### Formation energies of crystals of three elements

For 14 crystals of three elements, we collect here the formation energies as obtained from PBE calculations carried out in CP2K. Note that the mean atomic mass is determined by the composition, not by the calculations.

\begin{tabular}{lrr}
\hline
crystal & formation energy (eV/atom) & mean atomic mass (u) \\
\hline
Hf3WO8 (Amm2) & -2.994 & 70.61 \\
VWO5 (Pmm2) & -2.213 & 44.97 \\
Y2Sc3N5 (Immm) & -1.856 & 38.27 \\
Nb4CN3 (Pmm2) & -1.054 & 53.21 \\
Zr3Nb2C5 (I4/mmm) & -0.789 & 51.95 \\
Pt8Si7Ge (Cm) & -0.657 & 114.37 \\
Hf4Pt7Ge6 (Im-3m) & -0.622 & 147.96 \\
Ti4Pd3Ir (P4/mmm) & -0.573 & 87.87 \\
LaAl2P (P6\_222) & -0.435 & 55.96 \\
InCu7O4 (P2/m) & -0.393 & 51.97 \\
PdWSi (Pnma) & -0.159 & 106.12 \\
AlIn3Sb4 (R3m) & -0.139 & 107.31 \\
MnFeNi2 (Pmmm) & -0.067 & 57.04 \\
Ga3InN4 (Pm-3m) & 0.168 & 47.50 \\
\hline
\end{tabular}

Within this table, the formation energy and the mean atomic mass show no clear relation to each other. Averaged over the 3 crystals that contain oxygen, the formation energy is -1.867 eV/atom, while the remaining crystals average -0.562 eV/atom.